Films that contain nitrogen and their band gap and ionisation energy

Here we collect 14 films that contain nitrogen. For each one the table gives the band gap and ionisation energy, calculated with PBE using VASP.

| crystal | crystal structure | film | band gap (eV) | ionisation energy (eV) |
|---|---|---|---|---|
| LiSi2N3(110) | Cmc2_1 | 9.2 Å | 3.6 | 5.5 |
| Al2BN3(100) | Cmc2_1 | 13.4 Å | 2.9 | 4.9 |
| Al2PN(11-20) | P3m1 | 3.5 Å | 2.6 | 5.7 |
| AlB2N3(010) | Cm | 6.6 Å | 2.2 | 5.0 |
| ZrTiN2O(010) | Cc | 8.1 Å | 1.8 | 5.7 |
| GaAlN2(010) | Cm | 4.8 Å | 1.5 | 5.4 |
| Al9As2PN6(100) | – | 10 Å, P at the surface | 1.3 | 5.2 |
| Al2GaB3P3N3(10-10) | P31m | 14.3 Å | 1.3 | 4.9 |
| Y2ScInN4(010) | Cm | 8.4 Å | 0.8 | 3.4 |
| Y3Sc2InN6(010) | – | 7 Å, Y at the surface | 0.8 | 3.3 |
| B2AsN(010) | Cm | 4.2 Å | 0.5 | 4.7 |
| Sc4AlInN6(010) | Cmmm | 20.2 Å | 0.4 | 3.8 |
| YSc3Ga2In3N9(010) | – | 7 Å, Ga at the surface | 0.4 | 4.6 |
| MgZrN2(10-10) | R-3m | 4.7 Å | 0.3 | 3.6 |

Crystals that contain indium (4 of them) have a mean ionisation energy of 3.8 eV, whereas the other crystals average 5.1 eV. On the whole, a larger band gap goes with a higher ionisation energy in this table. Expect some exceptions. Compare Al2BN3(100) with GaAlN2(010): Al2BN3(100) has a larger band gap (2.9 eV versus 1.5 eV), and still its ionisation energy of 4.9 eV is lower than the 5.4 eV of GaAlN2(010). A further counterexample: Y2ScInN4(010) has a larger band gap than YSc3Ga2In3N9(010) (0.8 eV and 0.4 eV), yet the ionisation energy of Y2ScInN4(010) is lower, at 3.4 eV against 4.6 eV for YSc3Ga2In3N9(010).